### Crystals that contain oxygen: band gaps

This file covers 10 crystals that contain oxygen. Their band gaps are results of calculations with HSE06@PBE in GPAW 26.7.0, not measured values. Before the present calculations, each structure was relaxed with PBE. The column of mean atomic mass is computed from composition, not from the calculations.

```
crystal    structure  mean atomic mass (u)  band gap (eV)
Nb2Pb2O7       Fd-3m                  64.7            2.5
In2CdO4       spinel                  58.0            2.3
TeO2        P4_32_12                  53.2            3.9
NbPbAsO6        P312                  52.3            2.6
Y2ZrHfO7        Imma                  50.9            4.8
GaInO3      P6_3/mmc                  46.5            2.8
LaLuAl2O6      I-42m                  46.4            5.6
CaMoO4        I4_1/a                  33.3            5.2
Si2SnO6         C222                  30.1            5.0
Li3PO4        Pmn2_1                  14.5            7.7
```

Across the table, the mean atomic mass mostly falls as the band gap rises, though not in every case. One case that departs from this is LaLuAl2O6, whose band gap of 5.6 eV exceeds the 5.0 eV of Si2SnO6, while its mean atomic mass of 46.4 u is higher than the 30.1 u of Si2SnO6. The band gap ranges from 2.3 eV for In2CdO4 to 7.7 eV for Li3PO4.